Values of distance to the site's neighbours and change in volume per atom for lead-doped crystals that contain tellurium

Here you'll find 6 lead-doped crystals that contain tellurium. For each, the distance to the site's neighbours and change in volume per atom were calculated with PBEsol in GPAW.

| crystal | crystal structure | defect | mean distance to neighbours (Å) | change in volume (%) |
|---|---|---|---|---|
| InMo3Te3 | P6_3/m | Pb-doped, cell of 28 atoms | 3.44 | −1.0 |
| SnTe | Immm | Pb-doped, −2% biaxial strain in the (110) plane, cell of 32 atoms | 3.15 | 0.3 |
| Ge2BiSbTe5 | Cm | Pb-doped, cell of 36 atoms | 3.14 | 0.3 |
| CdTe | zinc blende | Pb-doped, cell of 32 atoms | 3.07 | 2.2 |
| AlCuTe2 | R-3m | Pb-doped, cell of 28 atoms | 3.01 | 4.2 |
| Ga2TeS2 | I4_1md | Pb-doped, cell of 30 atoms | 2.79 | 2.9 |

On the whole, a larger distance to the site's neighbours goes along with a smaller change in volume per atom in this table. Pb-doped AlCuTe2 and Pb-doped Ga2TeS2 go against the trend. With 3.01 Å against 2.79 Å, Pb-doped AlCuTe2 has the larger distance to the site's neighbours, yet its change in volume per atom of 4.2 % is larger than the 2.9 % of Pb-doped Ga2TeS2. The change in volume per atom ranges from −1.0 % for Pb-doped InMo3Te3 up to 4.2 % for Pb-doped AlCuTe2.